Point defects in crystals that contain oxygen: maximum gap near the Fermi level and maximum atomic spin moment

The values in the following table, the maximum gap near the Fermi level and maximum atomic spin moment of 9 point defects in crystals that contain oxygen, were obtained from PBE+D3(BJ) calculations in CP2K. The calculations use crystal structures that had already been relaxed with another method, PBEsol.

| crystal | crystal structure | defect | max. gap near the Fermi level (eV) | max. spin moment of an atom (μB) |
|---|---|---|---|---|
| AlGaIn2O6 | R3 | Cd-doped, cell of 40 atoms | 1.794 | 0.1 |
| Ga2O3 | C2/m | 8.33% Hg | 1.448 | 0.2 |
| AlAsN2O | Cc | Cd-doped, cell of 30 atoms | 2.763 | 0.3 |
| CdSeO3 | Pnma | 25% Sb | 2.016 | 0.4 |
| AlGa2InO6 | R3 | Pb-doped, cell of 40 atoms | 1.361 | 0.4 |
| AlGaO3 | R32 | Al vacancy, cell of 39 atoms | 3.746 | 0.4 |
| Zn2Al3GaO8 | R-3m | Cu-doped, cell of 28 atoms | 2.130 | 0.7 |
| LiAlO2 | P4_12_12 | Al vacancy, cell of 31 atoms | 4.069 | 0.7 |
| Mg3Al2O6 | R3m | 16.7% N | 1.290 | 1.0 |

Knowing the maximum atomic spin moment of one of these crystals tells us little about its maximum gap near the Fermi level. Among these crystals, Cd-doped AlGaIn2O6 has the smallest maximum atomic spin moment, 0.1 μB, and Mg3Al2O6 with 16.7% N the largest, 1.0 μB.